For 13 crystals of space group Pmma, the maximum zone-centre phonon frequencies without LO shift were calculated with PBEsol, using VASP, and are summarised in the table. Mean atomic masses are given for reference and were obtained from the formulae, not from the calculations.

| crystal | mean atomic mass (u) | max. phonon at Γ, no LO shift (cm⁻¹) |
|---|---|---|
| CsAuTe | 152.49 | 200.91 |
| PtMo | 145.52 | 227.83 |
| CoPt | 127.01 | 235.49 |
| Pt2SiGe | 122.72 | 341.94 |
| NiW | 121.27 | 252.04 |
| MgPb | 115.75 | 167.84 |
| RuMo | 98.51 | 215.48 |
| NiMo | 77.32 | 257.54 |
| TiPd | 77.14 | 247.97 |
| LaHfNO2 | 72.68 | 905.07 |
| TaSbO5 | 54.67 | 960.22 |
| IrMoO5 | 52.60 | 845.07 |
| ZrTiO4 | 33.85 | 673.38 |

The maximum zone-centre phonon frequency without LO shift and the mean atomic mass tend to move in opposite directions, a higher maximum zone-centre phonon frequency without LO shift usually being accompanied by a lower mean atomic mass. An exception is seen for PtMo and MgPb: PtMo has the higher maximum zone-centre phonon frequency without LO shift of the two (227.83 cm⁻¹ against 167.84 cm⁻¹), yet its mean atomic mass is higher (145.52 u against 115.75 u). Among the 4 crystals that contain oxygen, the maximum zone-centre phonon frequency without LO shift averages 845.94 cm⁻¹, against 238.56 cm⁻¹ among the others.